## Crystals with the rock-salt structure, computed Debye temperature, longitudinal speed of sound and lattice parameter a

The table below lists the Debye temperature, longitudinal speed of sound and lattice parameter a of 9 crystals with the rock-salt structure, calculated with GFN1-xTB in tblite.

```
crystal  elastic Debye temperature (K)  longitudinal speed of sound (km/s)  a (Å)
TiC                             816.18                                9.53   4.28
TiN                             676.80                                8.13   4.19
VC                              707.00                                7.86   4.12
BeSe                            559.58                                6.65   4.93
BAs                             535.76                                6.61   4.51
SiGe                            385.55                                6.04   5.28
InP                             353.46                                5.27   5.44
AgCl                            154.88                                3.70   5.58
AgBr                            152.25                                3.34   5.86
```

In most cases, a crystal with a larger lattice parameter a has a lower Debye temperature. Comparing TiC with TiN gives a counterexample. The lattice parameter a is larger for TiC (4.28 Å against 4.19 Å), while the Debye temperature is higher (816.18 K against 676.80 K). The largest lattice parameter a in the table belongs to AgBr, at 5.86 Å. The smallest belongs to VC, at 4.12 Å.